### Crystals that contain silicon compared by minimum optical phonon frequency, maximum zone-centre phonon frequency without LO shift, longitudinal speed of sound and Poisson's ratio

For 10 crystals that contain silicon the table gives minimum optical phonon frequency, maximum zone-centre phonon frequency without LO shift, longitudinal speed of sound and Poisson's ratio, each value calculated at the PET-OMAD-S level with UPET 0.3.1.

<table>
<tr><th>crystal</th><th>min. optical phonon at Γ (cm⁻¹)</th><th>max. phonon at Γ, no LO shift (cm⁻¹)</th><th>longitudinal speed of sound (km/s)</th><th>Poisson's ratio</th></tr>
<tr><td>CdSiAs2 (Aem2)</td><td>32.1</td><td>395.49</td><td>4.43</td><td>0.31</td></tr>
<tr><td>SrMg4Si3 (P4/mmm)</td><td>103.6</td><td>401.88</td><td>6.34</td><td>0.20</td></tr>
<tr><td>ZrTiSi2 (P-6m2)</td><td>208.6</td><td>403.65</td><td>6.74</td><td>0.27</td></tr>
<tr><td>Pt3WSi4 (Pm)</td><td>68.9</td><td>410.56</td><td>4.79</td><td>0.34</td></tr>
<tr><td>Si7C (Amm2)</td><td>66.1</td><td>635.21</td><td>8.45</td><td>0.25</td></tr>
<tr><td>Ti2Ta3Si2C3 (R3m)</td><td>23.6</td><td>674.53</td><td>5.19</td><td>0.39</td></tr>
<tr><td>ZrBeSi (P6_3/mmc)</td><td>183.7</td><td>675.00</td><td>7.60</td><td>0.16</td></tr>
<tr><td>Si3Ge2SnC2 (Cmm2)</td><td>63.8</td><td>735.67</td><td>5.90</td><td>0.30</td></tr>
<tr><td>Si5SnC6 (Cm)</td><td>129.0</td><td>875.95</td><td>9.74</td><td>0.21</td></tr>
<tr><td>Li6MoSiO8 (Pm)</td><td>131.9</td><td>879.48</td><td>6.21</td><td>0.26</td></tr>
</table>

If you sort by Poisson's ratio, the longitudinal speeds of sound tend to drop as you go, so a higher Poisson's ratio mostly goes with a lower longitudinal speed of sound. An exception is Si7C: its Poisson's ratio is higher than that of SrMg4Si3 (0.25 against 0.20), yet its longitudinal speed of sound is higher (8.45 km/s against 6.34 km/s).

We see the same kind of exception again with Ti2Ta3Si2C3 and CdSiAs2. Here Ti2Ta3Si2C3 has the higher Poisson's ratio, 0.39 against 0.31 for CdSiAs2, so you might expect its longitudinal speed of sound to follow, but the longitudinal speed of sound of Ti2Ta3Si2C3 is higher, at 5.19 km/s compared with 4.43 km/s. Ti2Ta3Si2C3 comes out with the highest Poisson's ratio in the table, 0.39, while ZrBeSi has the lowest, 0.16. Some of these crystals exist only on paper, and calculations of this kind don't show whether all of them can be made.